### Minimum direct gap and ionisation energy in a set of films that contain tellurium

Listed here are 13 films that contain tellurium together with their minimum direct gap and ionisation energy. The values come from SCAN calculations run in VASP. The structures used here come from an earlier relaxation with r2SCAN.

| crystal | crystal structure | film | minimum direct gap (eV) | ionisation energy (eV) |
|---|---|---|---|---|
| Ge2Sb2Te5(010) | Cm | 12.0 Å | 0.55 | 4.63 |
| Cd2HgTe2S(010) | Imm2 | 6.7 Å | 1.17 | 5.32 |
| CdPb4Te4S(11-20) | R3m | 4.4 Å | 1.45 | 5.03 |
| MgTe(10-10) | wurtzite | 15.8 Å | 2.98 | 6.06 |
| Cd2HgTeS2(11-20) | P3m1 | 8.6 Å | 1.41 | 5.78 |
| Zn2TeS(11-20) | R3m | 6.1 Å | 2.27 | 5.74 |
| MgCdTe2(11-20) | R3m | 11.4 Å | 2.11 | 5.75 |
| ZnHgTeSe(11-20) | P3m1 | 10.8 Å | 0.99 | 5.52 |
| Cd2TeSe(11-20) | P3m1 | 4.4 Å | 2.48 | 5.94 |
| Cd2HgTe2Se(11-20) | P3m1 | 6.8 Å | 1.22 | 5.45 |
| Cs2TeI6(111) | Fm-3m | 6.7 Å | 1.99 | 6.04 |
| CdTe(11-20) | wurtzite | 9.2 Å | 1.90 | 5.63 |
| Ag4TeSe(010) | Pc | 8.7 Å | 0.73 | 5.00 |

At 6.06 eV, the ionisation energy of MgTe(10-10) is the highest in the set. At the other end is Ge2Sb2Te5(010), with 4.63 eV. Crystals with a higher ionisation energy tend to have a larger minimum direct gap as well. For ZnHgTeSe(11-20) and CdPb4Te4S(11-20), the relation is reversed. The ionisation energy of ZnHgTeSe(11-20) is higher (5.52 eV against 5.03 eV), but its minimum direct gap is smaller (0.99 eV against 1.45 eV). The crystals MgTe(10-10) and Cs2TeI6(111) have nearly the same ionisation energy (6.06 eV and 6.04 eV), but clearly different values of the minimum direct gap: 2.98 eV and 1.99 eV.